### Calculated density and mean nearest-neighbour distance for crystals that contain indium

I ran rev-vdW-DF2 calculations in CP2K for 13 crystals that contain indium, and the table collects the resulting density and mean nearest-neighbour distance. I include the mean atomic mass for reference. It depends only on the formula.

| crystal | structure | mean atomic mass (u) | density (g/cm³) | mean nearest-neighbour distance (Å) |
|---|---|---|---|---|
| AlIn4P5 | R3m | 64 | 4.2 | 2.514 |
| GaInSbP | R3m | 84 | 5.0 | 2.514 |
| AlIn4As5 | R3m | 86 | 5.0 | 2.614 |
| SrIn2SbP | P6_3mc | 94 | 5.1 | 2.862 |
| GaIn3As4 | R3m | 89 | 5.2 | 2.610 |
| InSe | P6_3/mmc | 97 | 5.3 | 2.688 |
| InCuTeS | I2_12_12_1 | 85 | 5.4 | 2.465 |
| In2TeS | Ima2 | 97 | 5.4 | 2.843 |
| GaInO3 | R3m | 47 | 6.1 | 2.062 |
| AlIn4N5 | R3m | 56 | 6.1 | 2.095 |
| ZnIn2Ag | Heusler | 101 | 7.7 | 3.046 |
| GaIn3N4 | R-3m | 59 | 8.0 | 2.289 |
| ScInPd2 | Heusler | 93 | 8.8 | 2.838 |

I see a general tendency for the mean atomic mass to be higher when the mean nearest-neighbour distance is larger. It is a tendency, not a law. AlIn4P5 and InCuTeS break the pattern. With 2.514 Å, AlIn4P5 has the larger mean nearest-neighbour distance (against 2.465 Å for InCuTeS), while its mean atomic mass of 64 u is lower than the 85 u of InCuTeS. ZnIn2Ag has the largest mean nearest-neighbour distance here (3.046 Å), while GaInO3 sits at the other end with 2.062 Å. Here only one element changes, going down a group, and the mean nearest-neighbour distance climbs at each step: AlIn4N5 2.095 Å, AlIn4P5 2.514 Å, AlIn4As5 2.614 Å.